Results for crystals of two elements: density, volume per atom and Debye temperature

In the table, calculated values of the density, volume per atom and Debye temperature are given for 14 crystals of two elements. The calculations were performed with SevenNet at the SevenNet-l3i5 level.

\begin{tabular}{lrrrr}
\hline
crystal & structure & density (g/cm³) & volume per atom (Å³) & elastic Debye temperature (K) \\
\hline
RbO3 & I4/mcm & 2.77 & 19.99 & 193.7 \\
Pt3Sn & Cu3Au type & 17.40 & 16.79 & 205.6 \\
MgZn13 & Fm-3c & 6.33 & 16.38 & 182.2 \\
AuPt7 & Fm-3m & 20.32 & 15.96 & 210.5 \\
Zr3C2 & R-3c & 6.29 & 15.73 & 454.3 \\
AlMo3 & Fm-3m & 8.43 & 15.50 & 274.6 \\
NiPd & Pmmn & 10.39 & 13.20 & 356.2 \\
AlCo & CsCl type & 6.13 & 11.63 & 551.5 \\
CoCu3 & Pmmm & 8.93 & 11.60 & 375.2 \\
Fe4Co3 & R3 & 8.19 & 11.59 & 418.9 \\
FeSi & P2\_13 & 6.32 & 11.02 & 495.1 \\
CoNi3 & I4/mmm & 9.00 & 10.84 & 508.3 \\
Co4N & Pm-3m & 8.02 & 10.35 & 372.1 \\
LaB6 & Pm-3m & 4.72 & 10.25 & 648.1 \\
\hline
\end{tabular}

A tendency is observed for the Debye temperature to be lower where the volume per atom is larger. AlCo goes against this: its volume per atom is larger than that of Co4N (11.63 Å³ against 10.35 Å³), yet its Debye temperature is higher (551.5 K against 372.1 K). The highest Debye temperature in the table is found for LaB6 (648.1 K), and the lowest for MgZn13 (182.2 K).